We computed defect formation energy, outward shift of the neighbours and maximum shift of a host atom with MACE-MPA-0 in MACE 0.3.16 for 18 arsenic vacancies, and the table gives the results.

```
crystal     crystal structure                                                     defect  defect formation energy (eV)  mean outward shift of neighbours (Å)  max. shift of a host atom (Å)
NaMnAs                 P4/nmm                               As vacancy, cell of 23 atoms                          2.89                                -0.046                          0.087
NiAs                NiAs type                               As vacancy, cell of 31 atoms                          1.11                                 0.113                          0.120
TiAs                 P6_3/mmc                 As vacancy (site 2 of 2), cell of 31 atoms                          1.48                                 0.125                          0.134
WAs2                     C2/m                 As vacancy (6-fold site), cell of 35 atoms                          1.64                                -0.008                          0.143
Li6SbAs                  R-3m                               As vacancy, cell of 31 atoms                          3.54                                 0.057                          0.151
TaWAs4                     Cm  As vacancy (next to 3 As, 2 Ta and 3 W), cell of 35 atoms                          2.09                                 0.012                          0.164
Hf3As2S3                P-62m                               As vacancy, cell of 23 atoms                          2.03                                 0.189                          0.238
BaHfAs2                  R-3m                               As vacancy, cell of 27 atoms                          2.31                                 0.293                          0.299
CaBe2As2                P-3m1                               As vacancy, cell of 44 atoms                          3.49                                 0.278                          0.304
AlGa5As2N4               P3m1       As vacancy (next to 3 Al and 1 Ga), cell of 35 atoms                          0.49                                -0.239                          0.359
Al6As5P                  P3m1                 As vacancy (site 1 of 5), cell of 35 atoms                          3.38                                -0.347                          0.391
Al8As5P3                   Cm                 As vacancy (site 1 of 5), cell of 31 atoms                          3.31                                -0.318                          0.400
Al5Sb3As2               I-4m2                               As vacancy, cell of 29 atoms                          3.32                                -0.451                          0.491
Al5GaAs6                 P3m1                 As vacancy (site 6 of 6), cell of 35 atoms                          3.30                                -0.342                          0.525
Ga2AsP                    R3m                               As vacancy, cell of 27 atoms                          2.49                                -0.444                          0.533
GaIn5As2P4                 Cm                As vacancy (next to 4 In), cell of 23 atoms                          1.95                                -0.266                          0.584
AlIn4As4P                  Cm                 As vacancy (site 4 of 4), cell of 29 atoms                          2.17                                -0.469                          0.607
Ga4SbAs3                  R3m                 As vacancy (site 2 of 3), cell of 31 atoms                          2.58                                -0.420                          0.804
```

For most of these crystals, a larger maximum shift of a host atom goes along with a smaller outward shift of the neighbours. The tendency does not hold for the As vacancy in BaHfAs2 and the As vacancy in NaMnAs. The maximum shift of a host atom is 0.299 Å for the As vacancy in BaHfAs2 and 0.087 Å for the As vacancy in NaMnAs, while the outward shift of the neighbours is 0.293 Å and -0.046 Å respectively, so the outward shift of the neighbours of the As vacancy in BaHfAs2 is larger. The maximum shift of a host atom runs from 0.087 Å for the As vacancy in NaMnAs up to 0.804 Å for the As vacancy in Ga4SbAs3. Among the crystals that contain gallium, 5 in number, the mean maximum shift of a host atom is 0.561 Å. For the other crystals it is 0.271 Å. All defects here are neutral. Their energies refer to atoms exchanged with the pure elements.